### Calculated volume per atom, elastic constant C33 and formation energy of crystals that contain gallium

For this exercise we take 10 crystals that contain gallium and tabulate their volume per atom, elastic constant C33 and formation energy, values that were calculated with MACE-MPA-0 using MACE 0.3.16. Unlike the other columns, the mean atomic mass needs no calculation of this kind, since it follows from the formula.

| crystal | volume per atom (Å³) | C33 (GPa) | mean atomic mass (u) | formation energy (eV/atom) |
|---|---|---|---|---|
| AlGa2SbP4 (P-4m2) | 22.7 | 84.01 | 51.51 | -0.2531 |
| GaInSbN (R3m) | 22.2 | 102.99 | 80.08 | 0.0855 |
| Al6GaP7 (R3m) | 20.7 | 174.26 | 32.03 | -0.6041 |
| Ga3Ge2 (P4/mbm) | 19.7 | 41.44 | 70.89 | 0.1461 |
| Ga3In2N5 (R3m) | 13.4 | 286.27 | 50.88 | -0.2250 |
| V2Ga2Fe3Co (R3m) | 11.9 | 388.13 | 58.47 | -0.2783 |
| DyGaO3 (R3c) | 11.7 | 132.39 | 56.04 | -2.8347 |
| Mn3Ga2Co6Si (P-3m1) | 11.6 | 381.31 | 57.16 | -0.3201 |
| Sc4GaN5 (R-3m) | 11.1 | 421.68 | 31.96 | -1.5754 |
| LaAl2Ga5O12 (R3) | 10.4 | 291.64 | 36.67 | -2.4077 |

The elastic constant C33 ranges from 41.44 GPa for Ga3Ge2 up to 421.68 GPa for Sc4GaN5. Broadly speaking, the crystals with a larger volume per atom are those with a lower elastic constant C33, though the link is a tendency rather than a rule. A case that runs against it is GaInSbN, whose volume per atom of 22.2 Å³ exceeds the 19.7 Å³ of Ga3Ge2, while its elastic constant C33 of 102.99 GPa is higher than the value for Ga3Ge2, 41.44 GPa. A second exception appears when Ga3In2N5 is compared with DyGaO3. Ga3In2N5 has the larger volume per atom (13.4 Å³ against 11.7 Å³), yet its elastic constant C33 of 286.27 GPa is higher than the 132.39 GPa found for DyGaO3. The crystals DyGaO3 and Mn3Ga2Co6Si have nearly the same volume per atom, 11.7 Å³ and 11.6 Å³, yet their elastic constant C33 differs clearly: 132.39 GPa against 381.31 GPa.